Crystals that contain magnesium, calculated band gap and volume per atom

Unnamed-code calculations with r2SCAN provided the band gap and volume per atom of the 11 crystals that contain magnesium in the table. Values of the mean atomic mass were not calculated but follow from the composition stated in the formula.

| crystal | mean atomic mass (u) | band gap (eV) | volume per atom (Å³) |
|---|---|---|---|
| KMgF3 (cubic perovskite) | 24 | 8.2 | 12.6 |
| MgO2 (Pa-3) | 19 | 4.7 | 9.4 |
| MgO (wurtzite) | 20 | 4.2 | 11.8 |
| MgO (P6_3/mmc) | 20 | 4.1 | 11.0 |
| MgO (CsCl type) | 20 | 3.5 | 9.0 |
| MgBe2Te3 (P3m1) | 71 | 2.3 | 26.1 |
| BaMgSbF (P4/nmm) | 76 | 1.6 | 26.1 |
| MgI2 (fluorite) | 93 | 1.3 | 35.3 |
| MgTe (rock salt) | 76 | 1.0 | 26.3 |
| Mg2Sn (antifluorite) | 56 | 0.2 | 25.8 |
| MgSi (P4/mmm) | 26 | 0.0 | 17.4 |

In general, the mean atomic mass is higher where the volume per atom is larger. MgO2 departs from this tendency: its volume per atom is larger than that of MgO (CsCl type) (9.4 Å³ against 9.0 Å³), yet its mean atomic mass is lower (19 u against 20 u).